### Crystals that contain hafnium: calculated band gap, effective electron mass, minimum optical phonon frequency and birefringence

Below are band gap, effective electron mass, minimum optical phonon frequency and birefringence of 7 crystals that contain hafnium. They come from r2SCAN calculations run in the unnamed code.

| crystal | structure | band gap (eV) | electron mass (mₑ) | min. optical phonon at Γ (cm⁻¹) | birefringence, extraordinary less ordinary index |
|---|---|---|---|---|---|
| MgHfSe3 | R-3 | 1.6 | 0.93 | 62.61 | -0.1341 |
| HfZnGa2N4 | I-42m | 2.6 | 0.36 | 162.04 | 0.0537 |
| La2MgHfO6 | R-3 | 4.9 | 2.56 | -43.25 | -0.0950 |
| ZrHf3O8 | P-42m | 5.0 | 0.94 | 65.34 | -0.1143 |
| HfO2 | I4_1/amd | 5.0 | 0.62 | 115.91 | -0.0188 |
| Lu2MgHfO6 | R3 | 5.2 | 0.47 | 119.36 | -0.0515 |
| HfSiO4 | F-43m | 5.3 | 0.65 | 44.74 | 0.0000 |

The minimum optical phonon frequency and the effective electron mass tend to move in opposite directions. ZrHf3O8 and HfSiO4 go against the tendency. The minimum optical phonon frequency is higher for ZrHf3O8, at 65.34 cm⁻¹ against 44.74 cm⁻¹. Its effective electron mass is still larger, at 0.94 mₑ against 0.65 mₑ.

Imaginary phonon frequencies appear in the table with a negative sign. Where they occur, the structure is not stable in its present form.